Formation energy and band gap in a set of crystals of space group Pm that contain nitrogen

In the following table I have gathered the formation energy and band gap of 10 crystals of space group Pm that contain nitrogen, which were obtained from PBEsol calculations carried out in the unnamed plane-wave code.

| crystal | formation energy (eV/atom) | band gap (eV) |
|---|---|---|
| Ta3Nb5N8 | -1.2976 | 0.0 |
| Ta3Al3N8 | -1.0410 | 1.4 |
| TiTa2CN2 | -1.0088 | 0.0 |
| AlGa2N3 | -0.8690 | 2.3 |
| Ta5Nb3C2N2 | -0.7987 | 0.0 |
| YAl4Ga4InN10 | -0.6755 | 1.1 |
| Al4Ga2In2As5N3 | -0.2958 | 0.0 |
| Al2B4Sb2PN3 | -0.1732 | 0.0 |
| Ga2In2AsN3 | -0.0406 | 0.0 |
| GeSn5N8 | 0.1897 | 0.3 |

At 0.1897 eV/atom, the formation energy of GeSn5N8 is the highest in the table, whereas Ta3Nb5N8 has the lowest formation energy, with -1.2976 eV/atom. Comparing the band gap with the formation energy, no clear relation between the two can be seen for these crystals. The 4 crystals that contain tantalum have a mean formation energy of -1.0365 eV/atom, compared with -0.3107 eV/atom for the rest.